**Calculated mean nearest-neighbour distance, Fermi velocity and maximum zone-centre phonon frequency without LO shift of crystals of three elements**

The table lists the mean nearest-neighbour distance, Fermi velocity and maximum zone-centre phonon frequency without LO shift of 8 crystals of three elements, calculated with r2SCAN in VASP.

| crystal | structure | mean nearest-neighbour distance (Å) | mean Fermi velocity (×10⁵ m/s) | max. phonon at Γ, no LO shift (cm⁻¹) |
|---|---|---|---|---|
| Co2SO | P-6m2 | 2.1698 | 2.2 | 415.2 |
| MgSiSb2 | P3m1 | 2.6141 | 3.3 | 360.7 |
| Ni2CN | P4/mmm | 2.0120 | 3.7 | 318.5 |
| Cd2TeSe | P4/mmm | 2.9516 | 4.1 | 139.4 |
| FeRu2Si | Heusler | 2.5452 | 4.1 | 301.3 |
| Si2GeC | P3m1 | 2.0389 | 4.7 | 720.4 |
| SrAgO2 | P4/mmm | 2.2487 | 8.4 | 559.6 |
| MnAuSn | half-Heusler | 2.7466 | 9.5 | 156.8 |

The maximum zone-centre phonon frequency without LO shift ranges from 139.4 cm⁻¹ for Cd2TeSe to 720.4 cm⁻¹ for Si2GeC. A higher maximum zone-centre phonon frequency without LO shift is mostly accompanied by a smaller mean nearest-neighbour distance. For SrAgO2 and Ni2CN the trend does not hold: SrAgO2 has the higher maximum zone-centre phonon frequency without LO shift (559.6 cm⁻¹, 318.5 cm⁻¹ for Ni2CN), and its mean nearest-neighbour distance of 2.2487 Å is larger than the 2.0120 Å of Ni2CN.